**Results for crystals that contain silver: formation energy and elastic constant C44**

This table contains 11 crystals that contain silver together with their formation energy and elastic constant C44. None of the values were taken from elsewhere, since I calculated all of them with PET-MAD-S 1.6 in UPET.

| crystal | formation energy (eV/atom) | C44 (GPa) |
|---|---|---|
| InAg9SnBi (P3m1) | 0.0398 | 15.0 |
| Zn2In3Ag3 (P-6m2) | 0.0327 | 22.0 |
| In2Ag3 (R-3m) | 0.0239 | 5.2 |
| Cu3Ag3Au2 (P4mm) | −0.0014 | 49.7 |
| TiCu4Ag (F-43m) | −0.0617 | 78.9 |
| CuAg3Ge4P4S4 (R3m) | −0.1846 | 28.9 |
| Ag2HgSnSe4 (I-42m) | −0.2883 | 15.8 |
| Al5AgTe8 (F-43m) | −0.4575 | 33.1 |
| Ca2AgSb (Heusler) | −0.7443 | 20.6 |
| LuZnAgP2 (P3m1) | −0.7642 | 6.6 |
| BaAgBi (P6_3/mmc) | −0.8135 | 22.3 |

I found the highest elastic constant C44 for TiCu4Ag, at 78.9 GPa, while the lowest belongs to In2Ag3, at 5.2 GPa. Comparing the elastic constant C44 with the formation energy, I did not see a consistent pattern in these crystals. The mean elastic constant C44 is 52.5 GPa among the 3 crystals that contain copper and 17.6 GPa among those that do not.